7 crystals that contain platinum. Columns: degree of spin polarisation near the Fermi level, net spin moment per atom and density. Values calculated with HSE06, run in the unnamed plane-wave code.

```json
[
  {"crystal": "Fe2NiPt5", "structure": "I4/mmm", "degree of spin polarisation (%)": 36.41, "net moment per atom (μB)": 1.38, "density (g/cm³)": 16.593},
  {"crystal": "Fe2PtSn", "structure": "F-43m", "degree of spin polarisation (%)": 27.80, "net moment per atom (μB)": 1.53, "density (g/cm³)": 11.598},
  {"crystal": "Co3Pt", "structure": "Cu3Au type", "degree of spin polarisation (%)": 61.04, "net moment per atom (μB)": 1.62, "density (g/cm³)": 12.132},
  {"crystal": "Al2Ni5Pt", "structure": "I4/mmm", "degree of spin polarisation (%)": 0.34, "net moment per atom (μB)": 0.30, "density (g/cm³)": 9.480},
  {"crystal": "MnCoPtGe", "structure": "F-43m", "degree of spin polarisation (%)": 72.21, "net moment per atom (μB)": 1.50, "density (g/cm³)": 11.329},
  {"crystal": "GaFe2Pt", "structure": "F-43m", "degree of spin polarisation (%)": 49.66, "net moment per atom (μB)": 1.48, "density (g/cm³)": 11.546},
  {"crystal": "NiPt", "structure": "P4/mmm", "degree of spin polarisation (%)": 39.48, "net moment per atom (μB)": 0.74, "density (g/cm³)": 15.539}
]
```

In this set, density does not follow net spin moment per atom in any clear way. Averaged over the 3 crystals that contain nickel, the density is 13.871 g/cm³. Over the rest it is 11.651 g/cm³.